We start from a table of 14 crystals of space group P4/mmm. The columns give the degree of spin polarisation near the Fermi level, formation energy and net spin moment per atom, which were obtained from PBEsol calculations run in the unnamed plane-wave code.

| crystal | degree of spin polarisation (%) | formation energy (eV/atom) | net moment per atom (μB) |
|---|---|---|---|
| Mn4Co4CN | 24 | -0.004 | 1.377 |
| VPb2BiO6 | 68 | -1.368 | 0.099 |
| Ta4CoRu | 15 | 0.280 | 0.076 |
| ZrRu2PbO6 | 41 | -1.258 | 0.103 |
| CoCu4Ru | 70 | 0.850 | 0.491 |
| SrTi3O6 | 75 | -2.766 | 0.186 |
| MnFeNi6 | 40 | -0.090 | 1.229 |
| Co4Ni4CN | 75 | 0.173 | 0.797 |
| Ba2FeHgS4 | 75 | -1.158 | 0.401 |
| VPb2AsO6 | 63 | -1.493 | 0.110 |
| VPb2SbO6 | 82 | -1.536 | 0.161 |
| ZnFeO2 | 95 | -1.041 | 1.006 |
| MnFe2Co | 10 | 0.058 | 1.846 |
| Mn4Co4CS | 76 | 0.376 | 1.422 |

- The degree of spin polarisation near the Fermi level and the formation energy do not seem to follow each other here in any clear way.
- Reading down the degree of spin polarisation near the Fermi level column, ZnFeO2 has the highest value at 95 %, and MnFe2Co has the lowest at 10 %.
- Among the crystals, 4 contain manganese. Their degree of spin polarisation near the Fermi level averages 38 %, and that of the other crystals averages 66 %.